Listed below are 9 crystals of space group P3m1. For each, the formation energy and mean nearest-neighbour distance were obtained by calculation with LDA in SIESTA.

```
crystal	formation energy (eV/atom)	mean nearest-neighbour distance (Å)
TaMo3Te7Se	-0.31	2.6979
HfSn3Se6S2	-0.68	2.6601
CdHgTeSe	-0.24	2.6559
HfPtSnSe6	-0.68	2.6277
W2TeSe3	-0.41	2.5667
Re2Te2SeS	0.04	2.5411
Hg3SeS2	-0.31	2.5394
PtMoSe4	-0.32	2.5306
ZnCuO2	-1.24	1.9188
```

For the crystals in the table, the mean nearest-neighbour distance does not follow the formation energy in any evident way. With respect to the mean nearest-neighbour distance, the extremes are TaMo3Te7Se at 2.6979 Å and ZnCuO2 at 1.9188 Å.